### The density and volume per atom of crystals that contain selenium

For 15 crystals that contain selenium, the density and volume per atom were calculated with PET-OMat-S, using UPET 0.3.1. The table collects the results. Unlike the other columns, the mean atomic mass comes from the chemical formula, not from the calculations.

| crystal | structure | density (g/cm³) | mean atomic mass (u) | volume per atom (Å³) |
|---|---|---|---|---|
| Ta4GaSe8 | F-43m | 8.2 | 109.6 | 22.3 |
| GaAuSeS | R3m | 8.1 | 94.4 | 19.3 |
| Pb5Te4Se | I4/mmm | 7.8 | 162.5 | 34.4 |
| Au2GePbSe4 | I-4 | 7.1 | 123.7 | 29.1 |
| Ni3SeS | R32 | 6.7 | 57.4 | 14.3 |
| Sn3TeSeS | C2 | 5.7 | 99.1 | 29.0 |
| CdPbSe2 | P3m1 | 5.7 | 119.4 | 34.9 |
| Mg3Sn2PbSe6 | C2/m | 5.5 | 82.6 | 24.8 |
| Cd2CuAg3Sn2Se8 | C2 | 5.5 | 92.6 | 27.9 |
| WSeO6 | P4/mmm | 5.5 | 44.9 | 13.6 |
| Cd4Te3Se | Pm | 5.5 | 113.9 | 34.7 |
| GaInSe2 | I4/mcm | 5.3 | 85.6 | 26.8 |
| Ge4Se3S | P4/mmm | 5.3 | 69.9 | 22.1 |
| Ge3Se2S | I4/mmm | 5.2 | 68.0 | 21.9 |
| RbLaSe2 | R-3m | 4.6 | 95.6 | 34.7 |

In general, the mean atomic mass is higher where the volume per atom is larger, though not in every case. Mg3Sn2PbSe6 and GaAuSeS go against the tendency. With 24.8 Å³ against 19.3 Å³, the volume per atom of Mg3Sn2PbSe6 is larger, while its mean atomic mass, 82.6 u, is lower than that of GaAuSeS, 94.4 u. Pb5Te4Se and RbLaSe2 have nearly the same volume per atom, 34.4 Å³ and 34.7 Å³, but clearly different mean atomic masses: 162.5 u and 95.6 u.